Collected below are 16 crystals of space group R-3m that contain ruthenium and their volume per atom, density and formation energy, each value the result of a PBE calculation in CP2K.

\begin{tabular}{lrrr}
\hline
crystal & volume per atom (Å³) & density (g/cm³) & formation energy (eV/atom) \\
\hline
Nb2Ru3N5 & 10.252 & 9.06 & 0.00 \\
Ga5Co2Ru3 & 13.252 & 9.64 & -0.26 \\
Co3Ru2Si10 & 13.745 & 5.31 & -0.32 \\
CoRuSi4 & 13.995 & 5.39 & -0.30 \\
RhRu & 14.062 & 12.04 & 0.05 \\
RuRe & 14.430 & 16.53 & 0.05 \\
CoRu3Si8 & 14.575 & 5.57 & -0.26 \\
Ru3W & 14.614 & 13.84 & 0.39 \\
TiNb3Al4Ru8 & 14.729 & 8.76 & -0.67 \\
CoPdRu2Si8 & 14.883 & 5.51 & -0.25 \\
RuMo & 14.945 & 10.95 & 0.13 \\
CoRuSi2Ge2 & 15.125 & 6.61 & -0.13 \\
TiRuSi4 & 15.696 & 4.61 & -0.32 \\
NbRu & 16.148 & 9.97 & 0.07 \\
Al4NiRu & 16.166 & 4.58 & -0.37 \\
NiRuGe4 & 16.902 & 7.37 & -0.07 \\
\hline
\end{tabular}

Looking at formation energy alone, Ru3W leads with 0.39 eV/atom, and TiNb3Al4Ru8 trails with −0.67 eV/atom. By and large, the higher the density, the higher the formation energy. The tendency has exceptions, among them TiNb3Al4Ru8 and CoRuSi4. Although the density of TiNb3Al4Ru8 is higher, at 8.76 g/cm³ against 5.39 g/cm³, its formation energy is lower: −0.67 eV/atom against −0.30 eV/atom. Also at odds with the tendency are Ga5Co2Ru3 and NiRuGe4. Of the two, Ga5Co2Ru3 has the higher density, at 9.64 g/cm³ against 7.37 g/cm³ for NiRuGe4, and yet its formation energy of −0.26 eV/atom is lower than the −0.07 eV/atom of NiRuGe4.